This table gathers calculated formation energy and band gap for 14 crystals that contain oxygen. The calculations were done in Quantum ESPRESSO 7.5 with PBEsol. Unlike the other columns, the mean atomic mass is not calculated here but taken from the formula. One should expect the band gaps obtained with PBEsol to fall below the measured values in most cases.

\begin{tabular}{lrrr}
\hline
crystal & formation energy (eV/atom) & mean atomic mass (u) & band gap (eV) \\
\hline
Li4YTaO6 (C2) & -2.7075 & 32.80 & 3.997 \\
SrZrO3 (I4/mcm) & -3.3931 & 45.37 & 3.697 \\
TaAlO4 (C2/c) & -2.9630 & 45.32 & 3.250 \\
MgTa2O6 (P-42\_1m) & -2.9177 & 53.58 & 3.205 \\
YAlO3 (cubic perovskite) & -3.3092 & 32.78 & 2.820 \\
Hf2TiO6 (Immm) & -3.3163 & 55.65 & 1.711 \\
LiMnPO4 (R-3) & -2.0838 & 22.41 & 1.578 \\
InAg7O4 (P2/m) & -0.1211 & 77.83 & 0.275 \\
TaSbO5 (Pmc2\_1) & -2.0477 & 54.67 & 0.221 \\
TiWO5 (Amm2) & -2.4864 & 44.53 & 0.000 \\
Sr3TiMoO7 (I4mm) & -2.9048 & 43.22 & 0.000 \\
FeHO2 (Cmcm) & -1.1523 & 22.21 & 0.000 \\
Cd2Hg2SO3 (P4/mmm) & -0.4859 & 88.26 & 0.000 \\
AlGaIn2O4 (P-3m1) & -1.8659 & 48.79 & 0.000 \\
\hline
\end{tabular}

On the whole, the band gap goes down as the formation energy goes up: where the formation energy is higher, the band gap tends to be smaller. The tendency does not hold everywhere. Compare Li4YTaO6 and Hf2TiO6: the formation energy is −2.7075 eV/atom for Li4YTaO6 and −3.3163 eV/atom for Hf2TiO6, while the band gap is 3.997 eV for Li4YTaO6 and 1.711 eV for Hf2TiO6, so the band gap of Li4YTaO6 is larger. Averaged over the 4 crystals that contain tantalum, the band gap is 2.668 eV. For the rest it is 1.008 eV. Compare MgTa2O6 and Sr3TiMoO7. Their formation energies are close, at −2.9177 eV/atom and −2.9048 eV/atom, while the band gap is 3.205 eV for MgTa2O6 and 0.000 eV for Sr3TiMoO7.